For 7 crystals of two elements, the formation energy, density and mean nearest-neighbour distance were calculated with PBEsol using the unnamed code and are given below. Unlike the other columns, the mean atomic mass requires no calculation beyond the formula.

| crystal | formation energy (eV/atom) | mean atomic mass (u) | density (g/cm³) | mean nearest-neighbour distance (Å) |
|---|---|---|---|---|
| Ga2Te5 (I4/m) | -0.214 | 111.06 | 6.115 | 2.702 |
| In2Ag (CdI2 type) | 0.002 | 112.50 | 8.558 | 2.872 |
| Nb3As (Pm-3n) | -0.421 | 88.41 | 8.945 | 2.616 |
| TiGe (R-3m) | -0.376 | 60.25 | 6.333 | 2.722 |
| GaBi (zinc blende) | 0.053 | 139.35 | 7.286 | 2.743 |
| TiMo3 (P2/m) | -0.118 | 83.93 | 9.134 | 2.665 |
| Ga3Ir (P4_2/mnm) | -0.348 | 100.35 | 9.582 | 2.446 |

The formation energy ranges from -0.421 eV/atom for Nb3As to 0.053 eV/atom for GaBi. In general, the mean atomic mass is higher where the formation energy is higher. The tendency fails for TiMo3 and Ga3Ir. Although TiMo3 has the higher formation energy, -0.118 eV/atom against -0.348 eV/atom, its mean atomic mass of 83.93 u is lower than the 100.35 u of Ga3Ir.